### Computed maximum atomic spin moment and density of states near the Fermi level for films with (10-10) faces

Using r2SCAN in VASP 6.6.1, we computed the maximum atomic spin moment and density of states near the Fermi level of 8 films with (10-10) faces. The table summarizes what came out. Before these calculations, all structures had been relaxed with PBEsol.

| crystal | crystal structure | film | max. spin moment of an atom (μB) | DOS within 0.2 eV of the Fermi level (states/eV per atom) |
|---|---|---|---|---|
| AlCo(10-10) | R-3m | 6.2 Å | 1.553 | 0.708 |
| InNi3(10-10) | P6_3/mmc | 4.6 Å | 0.725 | 0.718 |
| CoPdSn2(10-10) | P-3m1 | 3.4 Å | 1.552 | 0.622 |
| CrTe(10-10) | NiAs type | 3.5 Å | 3.942 | 0.326 |
| MnSb(10-10) | NiAs type | 13.8 Å | 3.702 | 0.387 |
| FeGe(10-10) | P6/mmm | 15.6 Å | 2.343 | 0.539 |
| Mn3Ga(10-10) | P6_3/mmc | 8.8 Å | 3.435 | 0.785 |
| MnBi(10-10) | NiAs type | 3.7 Å | 3.850 | 0.422 |

Sorting by maximum atomic spin moment and by density of states near the Fermi level gives broadly opposite orders, since crystals with a larger maximum atomic spin moment tend to have a lower density of states near the Fermi level. A counterexample: Mn3Ga(10-10) (maximum atomic spin moment 3.435 μB, density of states near the Fermi level 0.785 states/eV per atom) and CoPdSn2(10-10) (maximum atomic spin moment 1.552 μB, density of states near the Fermi level 0.622 states/eV per atom). The maximum atomic spin moment of Mn3Ga(10-10) is larger, yet its density of states near the Fermi level is higher. The 3 crystals that contain manganese have a mean maximum atomic spin moment of 3.662 μB. The others average 2.023 μB.